The table below lists the elastic constant C33, elastic constant C44, lattice parameter a and Poisson's ratio of 14 crystals of space group P3m1 that contain tellurium, all calculated with PBE in GPAW.

| crystal | C33 (GPa) | C44 (GPa) | a (Å) | Poisson's ratio |
|---|---|---|---|---|
| Cd2HgTe3 | 58.2 | 9.7 | 4.6780 | 0.3469 |
| MgCdTe2 | 58.4 | 10.9 | 4.6326 | 0.3331 |
| HgCdTe2 | 60.8 | 10.9 | 4.6785 | 0.3290 |
| Cd2TeSe | 68.6 | 11.8 | 4.5177 | 0.3433 |
| ZnCd2Te3 | 69.3 | 13.9 | 4.5584 | 0.3171 |
| ZnCd2Te2Se | 74.5 | 14.0 | 4.4626 | 0.3229 |
| BeCd2Te2Se | 90.1 | 15.0 | 4.3353 | 0.3203 |
| Zn2CdTe3 | 77.4 | 16.5 | 4.4570 | 0.2994 |
| Zn2HgTe2S | 89.1 | 17.0 | 4.3023 | 0.3229 |
| ZnBeHgTe3 | 91.0 | 18.4 | 4.3419 | 0.2949 |
| Zn2TeSe | 99.2 | 20.0 | 4.2042 | 0.2906 |
| ScCuTe2 | 83.8 | 21.9 | 4.2300 | 0.3141 |
| Zn3TeSeS | 106.0 | 23.0 | 4.0862 | 0.2906 |
| Ge2SnTeSe2 | 34.9 | 23.5 | 4.1467 | 0.2349 |

In terms of Poisson's ratio, Ge2SnTeSe2 sits at the low end with 0.2349 and Cd2HgTe3 at the high end with 0.3469. There is a rough trend that the Poisson's ratio is lower where the elastic constant C44 is higher. Zn2HgTe2S and ZnCd2Te3 go the other way. Although the elastic constant C44 of Zn2HgTe2S (17.0 GPa) is higher than that of ZnCd2Te3 (13.9 GPa), the Poisson's ratio of Zn2HgTe2S (0.3229) is higher than that of ZnCd2Te3 (0.3171). Crystals that contain cadmium (8 of them) have a mean Poisson's ratio of 0.3265, compared with 0.2913 for the others.